Calculated formation energy, elastic constant C33 and elastic constant C44 for crystals that contain lithium

The table lists formation energy, elastic constant C33 and elastic constant C44 for 12 crystals that contain lithium, calculated with SevenNet-0 in SevenNet.

```
crystal        structure  formation energy (eV/atom)  C33 (GPa)  C44 (GPa)
LiGe2BiO6         P4/mmm                      -1.470      259.9         96
Li4TaNb2BiO12         R3                      -2.235      185.7         58
LiTi2InO6             R3                      -2.587      174.1         47
Li2Mg2PN             R3m                      -0.612      161.2         59
Li2ScInO4          I-4m2                      -2.375       80.5         65
LiAgO             I4/mmm                      -1.036       79.1         14
Li2Cu4BiAsO8        P4mm                      -1.083       60.6         21
K4LiF5              R-3m                      -2.669       60.0         18
Li6AlIn5            P3m1                      -0.248       52.6          4
Li6In5Sn            P3m1                      -0.278       48.2          2
Li6GaIn5            P3m1                      -0.274       47.5          2
Li6Tl5Cd            P3m1                      -0.206       37.1          5
```

The elastic constant C33 ranges from 37.1 GPa for Li6Tl5Cd to 259.9 GPa for LiGe2BiO6. Crystals with a higher elastic constant C44 mostly have a higher elastic constant C33 as well. Counterexample: Li2ScInO4, elastic constant C44 65 GPa, elastic constant C33 80.5 GPa, against Li4TaNb2BiO12, elastic constant C44 58 GPa, elastic constant C33 185.7 GPa. The elastic constant C44 is higher for Li2ScInO4, the elastic constant C33 lower. The same holds for Li6Tl5Cd and Li6In5Sn. With 5 GPa, Li6Tl5Cd has a higher elastic constant C44 than Li6In5Sn at 2 GPa, but its elastic constant C33 of 37.1 GPa is lower than the value of 48.2 GPa found for Li6In5Sn. 3 entries contain bismuth. Their elastic constant C33 averages 168.7 GPa, compared with 82.3 GPa for the others.